Maximum zone-centre phonon frequency without LO shift and effective electron mass across a set of crystals of space group P4/mmm

Using PBEsol calculations run in the unnamed code, the maximum zone-centre phonon frequency without LO shift and effective electron mass were determined for 10 crystals of space group P4/mmm. The results are shown below.

| crystal | max. phonon at Γ, no LO shift (cm⁻¹) | electron mass (mₑ) |
|---|---|---|
| KScSn2O6 | 819 | 0.235 |
| Sr2HfTiO6 | 783 | 0.607 |
| HfGe2SnO6 | 819 | 0.283 |
| Mg2HfTiO6 | 903 | 0.271 |
| Mg2ScTaO6 | 836 | 0.296 |
| Cs2TaNbO6 | 667 | 0.403 |
| LaSc2S4Cl | 338 | 0.696 |
| HfSnPb2O6 | 758 | 0.278 |
| CaSc2ZrO6 | 802 | 0.741 |
| ScInN2 | 508 | 0.114 |

The effective electron mass ranges from 0.114 mₑ for ScInN2 to 0.741 mₑ for CaSc2ZrO6. The maximum zone-centre phonon frequency without LO shift and the effective electron mass do not appear to be related in any consistent way for these crystals.